### Point defects in crystals that contain niobium and their change in volume per atom, substitution energy and density of states near the Fermi level

The table lists the change in volume per atom, substitution energy and density of states near the Fermi level of 6 point defects in crystals that contain niobium. All values were calculated with PBEsol in the unnamed code.

| crystal | crystal structure | defect | change in volume (%) | substitution energy (eV) | DOS within 0.4 eV of the Fermi level (states/eV per atom) |
|---|---|---|---|---|---|
| TaNb3Al12 | P2/m | Ge-doped, cell of 32 atoms | 0.0 | 0.46 | 0.22 |
| NbN | WC type | La-doped, cell of 36 atoms | 2.9 | 3.74 | 0.23 |
| Ta2Nb4C3 | Cm | W-doped, cell of 27 atoms | -0.7 | 0.48 | 0.41 |
| Nb2C | CdI2 type | Bi-doped, cell of 27 atoms | 1.8 | 3.84 | 0.43 |
| Nb3Te | Pm-3n | P-doped, cell of 32 atoms | -1.5 | -0.94 | 0.49 |
| Nb | bcc | Ru-doped, cell of 32 atoms | -0.9 | -0.91 | 1.31 |

In this table, the substitution energy of Bi-doped Nb2C is the highest, at 3.84 eV. That of P-doped Nb3Te is the lowest, at -0.94 eV. Crystals with a higher substitution energy mostly have a larger change in volume per atom as well. An exception is W-doped Ta2Nb4C3. Its substitution energy of 0.48 eV is higher than the 0.46 eV of Ge-doped TaNb3Al12. Its change in volume per atom of -0.7 % is smaller than the 0.0 % of Ge-doped TaNb3Al12. All defects are neutral, and their energies refer to exchange of atoms with the pure elements.